Results for films with (11-20) faces: surface energy and mean nearest-neighbour distance

Calculations with LDA, carried out in the unnamed code, provided the surface energy and mean nearest-neighbour distance of the 15 films with (11-20) faces given in the table.

| crystal | crystal structure | film | surface energy (J/m²) | mean nearest-neighbour distance (Å) |
|---|---|---|---|---|
| TiMo3C2N2(11-20) | P-3m1 | 7.1 Å | 3.5 | 2.054 |
| NbN(11-20) | WC type | 5.8 Å | 3.3 | 2.091 |
| MoN(11-20) | P6_3/mmc | 4.2 Å | 2.9 | 2.044 |
| BN(11-20) | wurtzite | 6.4 Å | 2.9 | 1.479 |
| YTaC2(11-20) | R-3m | 6.5 Å | 2.7 | 2.127 |
| LiNbO2(11-20) | P6_3/mmc | 5.7 Å | 2.6 | 1.944 |
| BP(11-20) | wurtzite | 6.3 Å | 2.0 | 1.872 |
| Au2PtIr(11-20) | P-6m2 | 5.5 Å | 1.9 | 2.552 |
| TaPbS2(11-20) | P6_3/mmc | 6.6 Å | 1.3 | 2.485 |
| Al7Ga(11-20) | R-3m | 6.9 Å | 1.1 | 2.736 |
| Ga2AsP(11-20) | R3m | 9.7 Å | 0.9 | 2.342 |
| NaYAsBr(11-20) | R3m | 12.4 Å | 0.8 | 2.763 |
| GaInSbAs(11-20) | R3m | 4.3 Å | 0.4 | 2.495 |
| Na2BrCl(11-20) | R-3m | 4.0 Å | 0.4 | 2.627 |
| Hg2AsI(11-20) | R3m | 8.9 Å | 0.2 | 2.567 |

The surface energies and mean nearest-neighbour distances in the table are broadly anticorrelated: crystals with a higher surface energy mostly show a smaller mean nearest-neighbour distance. One deviation from the trend is found when NbN(11-20) is compared with BP(11-20): with a higher surface energy (3.3 J/m² against 2.0 J/m²), NbN(11-20) nevertheless has a mean nearest-neighbour distance that is larger (2.091 Å against 1.872 Å). The tendency is also not followed by Al7Ga(11-20) and GaInSbAs(11-20). A higher surface energy is computed for Al7Ga(11-20) (1.1 J/m²) than for GaInSbAs(11-20) (0.4 J/m²), whereas the mean nearest-neighbour distance of Al7Ga(11-20), 2.736 Å, is larger than that of GaInSbAs(11-20), 2.495 Å.